## Computed density of states near the Fermi level and work function, films that contain silicon

The table lists the density of states near the Fermi level and work function of 11 films that contain silicon, calculated with PBE in Quantum ESPRESSO. Structure relaxation had been done beforehand with PBEsol.

| crystal | crystal structure | film | DOS within 0.2 eV of the Fermi level (states/eV per atom) | work function (eV) |
|---|---|---|---|---|
| TiTaCo2Si2(100) | Pmn2_1 | 7.3 Å | 1.07 | 4.543 |
| PtSi(001) | Pnma | 11.9 Å | 0.32 | 4.718 |
| TiSi2(001) | Fddd | 8.5 Å | 0.74 | 3.707 |
| MoSi2(001) | I4/mmm | 11.7 Å | 0.33 | 4.448 |
| SiC(10-10) | NiAs type | 12.4 Å | 0.37 | 5.876 |
| CaSi2(11-20) | – | 8 Å, Ca at the surface | 0.34 | 3.821 |
| Ba3AgPt2Si3(001) | – | 10 Å, Ag at the surface | 0.46 | 2.947 |
| VSi2(0001) | P6_222 | 10.6 Å | 0.89 | 4.131 |
| PdSi(100) | Pnma | 8.3 Å | 0.38 | 4.869 |
| TiIrSi2(100) | P2_1/m | 9.2 Å | 0.66 | 3.998 |
| TiSi(001) | Pnma | 9.9 Å | 0.84 | 4.085 |

Density of states near the Fermi level and work function do not appear to be linked in any clear way here. At 5.876 eV, the work function of SiC(10-10) is the largest in the table. At 2.947 eV, that of Ba3AgPt2Si3(001) is the smallest.